Calculated volume per atom, Debye temperature and longitudinal speed of sound of crystals of space group Pmn2_1

The table gives volume per atom, Debye temperature and longitudinal speed of sound for 15 crystals of space group Pmn2_1, calculated with r2SCAN in the unnamed plane-wave code.

```
crystal,volume per atom (Å³),elastic Debye temperature (K),longitudinal speed of sound (km/s)
GdYSc2O6,12.4,562,7.152
Al2AsP,21.7,471,6.938
VWC,11.6,546,6.648
NbVO4,12.2,482,5.972
Ga2AsP,21.4,393,5.601
NiPtSi2,13.6,414,5.572
SiGe7,22.4,397,5.526
FeTeSe,18.8,414,5.386
RuTeSe,20.8,375,5.316
PdPtSi2,14.9,375,5.299
HfTiNi2Sn2,18.0,379,5.229
FePI,18.3,395,5.186
OsTeSe,20.9,351,4.973
In2AsP,27.1,272,4.498
LiAgCl2,23.2,140,3.126
```

- The smallest volume per atom is that of VWC, 11.6 Å³. The largest is that of In2AsP, 27.1 Å³.
- A higher Debye temperature tends to go with a smaller volume per atom, though not in every case.
- One exception: Al2AsP has a higher Debye temperature than PdPtSi2, 471 K against 375 K, but a larger volume per atom, 21.7 Å³ against 14.9 Å³.
- In the series Al2AsP 21.7 Å³, Ga2AsP 21.4 Å³, In2AsP 27.1 Å³, one element moves down a group, but the volume per atom does not change in one direction throughout.
- Mean volume per atom: 23.4 Å³ for the 3 crystals that contain arsenic, 17.3 Å³ for the rest.